**Change in volume per atom and distance to the site's neighbours of point defects in crystals that contain carbon**

We calculated the change in volume per atom and distance to the site's neighbours for 9 point defects in crystals that contain carbon, using MACE-MPA-0 in MACE 0.3.16, and collected the results in the table that follows.

```
crystal	crystal structure	defect	change in volume (%)	mean distance to neighbours (Å)
Ti2CN	R-3m	12.5% Zr	4.149	2.22
Si4Ge3C	P-43m	Pb-doped, cell of 32 atoms	2.171	2.66
NbWC	P4/nmm	Zr-doped, cell of 24 atoms	1.131	2.30
WMo2C3	P-6m2	12.5% Nb	1.089	2.24
Si2GeSnC2	P3m1	Sb-doped, cell of 54 atoms	1.058	2.57
C	diamond	B-doped, cell of 32 atoms	0.904	1.60
Si3Ge2C	Cm	8.33% B	0.315	2.03
Ti2CS	P6_3/mmc	Co-doped, cell of 32 atoms	-0.742	1.99
Si4SnC5	P3m1	B-doped, cell of 40 atoms	-1.516	1.82
```

The change in volume per atom and the distance to the site's neighbours go the same way on the whole, in that the larger the one, the larger the other, as a rule rather than without fail. The tendency does not hold for every pair. Ti2CN with 12.5% Zr has the larger change in volume per atom (4.149 % against 1.058 % for Sb-doped Si2GeSnC2), yet its distance to the site's neighbours of 2.22 Å is smaller than that of Sb-doped Si2GeSnC2, at 2.57 Å. Ti2CN with 12.5% Zr comes out with the largest change in volume per atom in the table, 4.149 %, while B-doped Si4SnC5 has the smallest, -1.516 %.